Here are 7 crystals of space group I4/mmm. We calculated their minimum optical phonon frequency, mean nearest-neighbour distance and maximum zone-centre phonon frequency without LO shift with PET-MAD-S 1.6, using UPET. The mean atomic mass is here for reference. It's fixed by the formula, not computed.

| crystal | min. optical phonon at Γ (cm⁻¹) | mean atomic mass (u) | mean nearest-neighbour distance (Å) | max. phonon at Γ, no LO shift (cm⁻¹) |
|---|---|---|---|---|
| Ta2W3CN4 | −61.0 | 98.15 | 2.147 | 667.89 |
| TiTa2W2C5 | 68.8 | 83.75 | 2.163 | 676.68 |
| BaGe2P2 | 32.0 | 68.91 | 2.720 | 185.47 |
| Ti6Ta | 70.0 | 66.88 | 2.830 | 217.48 |
| ZnCu2 | 192.6 | 64.16 | 2.501 | 201.49 |
| V2Al | 225.9 | 42.96 | 2.557 | 340.52 |
| Nb2V3C5 | 94.8 | 39.87 | 2.103 | 666.33 |

The mean nearest-neighbour distance and the maximum zone-centre phonon frequency without LO shift mostly pull in opposite directions. The crystals with the larger mean nearest-neighbour distance tend to have the lower maximum zone-centre phonon frequency without LO shift. The trend isn't perfect. Compare TiTa2W2C5 with Nb2V3C5. Mean nearest-neighbour distance: 2.163 Å and 2.103 Å. Maximum zone-centre phonon frequency without LO shift: 676.68 cm⁻¹ and 666.33 cm⁻¹. So TiTa2W2C5 has the larger mean nearest-neighbour distance, but its maximum zone-centre phonon frequency without LO shift is higher. Which crystal has the largest mean nearest-neighbour distance? That's Ti6Ta, at 2.830 Å. The smallest belongs to Nb2V3C5, at 2.103 Å. A quick word on the phonon table. We write imaginary frequencies as negative numbers. If you see one, the structure is not stable as it stands.